## Values of distance to the site's neighbours, maximum atomic spin moment and maximum gap near the Fermi level for point defects in crystals that contain bromine

The table lists the distance to the site's neighbours, maximum atomic spin moment and maximum gap near the Fermi level of 10 point defects in crystals that contain bromine, calculated with PBEsol in VASP.

```
crystal,crystal structure,defect,mean distance to neighbours (Å),max. spin moment of an atom (μB),max. gap near the Fermi level (eV)
LiBrO4,–,"Se-doped, sheet, cell of 24 atoms",1.6641,0.19,3.169
Cs2PdBr4,P4/mmm,"Te-doped, cell of 28 atoms",2.5030,0.41,0.388
Mg2VBr6,P-31m,16.7% Se,2.5225,2.03,0.463
Cs3ZnBr5,I4/mcm,"Ga-doped, cell of 36 atoms",2.5508,0.32,2.048
K2SnBr6,P2_1/c,4.17% Se,2.5579,0.45,0.568
LiCrPBr,P3m1,"Se-doped, cell of 36 atoms",2.6225,2.90,0.307
CsCdBr3,P6_3/mmc,"Ag-doped, cell of 30 atoms",2.7500,0.27,2.194
Mg4AsBr3Cl2,P-62m,"Te-doped, cell of 30 atoms",2.8117,0.28,1.372
Cs2Mg2I3Br3,P-6m2,"Ag-doped, cell of 30 atoms",2.8380,0.17,3.133
LaBr3,P6_3/m,"S-doped, cell of 24 atoms",2.9333,0.42,2.492
```

No clear relation between maximum gap near the Fermi level and distance to the site's neighbours appears in this table. The distance to the site's neighbours ranges from 1.6641 Å for Se-doped LiBrO4 to 2.9333 Å for S-doped LaBr3.